Results for crystals that contain iron: density, volume per atom, minimum optical phonon frequency and maximum zone-centre phonon frequency without LO shift

This entry records the density, volume per atom, minimum optical phonon frequency and maximum zone-centre phonon frequency without LO shift of 9 crystals that contain iron. The values came from PBEsol calculations run in Quantum ESPRESSO.

| crystal | structure | density (g/cm³) | volume per atom (Å³) | min. optical phonon at Γ (cm⁻¹) | max. phonon at Γ, no LO shift (cm⁻¹) |
|---|---|---|---|---|---|
| CaFeH3 | cubic perovskite | 4.0 | 8.3 | 219.2 | 1454 |
| FeP2 | Pnnm | 5.3 | 12.3 | 209.8 | 495 |
| Fe3RuSi4 | R3 | 7.0 | 11.3 | 189.1 | 476 |
| FeS2 | Pa-3 | 5.3 | 12.6 | 222.6 | 443 |
| VAlFe2 | Heusler | 7.0 | 11.2 | 236.8 | 391 |
| FeAsCl | Pmn2_1 | 5.9 | 15.7 | 122.4 | 378 |
| CaFe2As2 | I4/mmm | 6.3 | 15.8 | 155.7 | 334 |
| Fe2Ni | antifluorite | 7.2 | 13.1 | 199.3 | 278 |
| Fe3Au | Cu3Au type | 11.9 | 12.8 | 135.0 | 270 |

In most cases, a crystal with a higher maximum zone-centre phonon frequency without LO shift showed a lower density. One case ran the other way: Fe3RuSi4, with the higher maximum zone-centre phonon frequency without LO shift (476 cm⁻¹ against 378 cm⁻¹ for FeAsCl), had a density of 7.0 g/cm³, higher than the 5.9 g/cm³ of FeAsCl.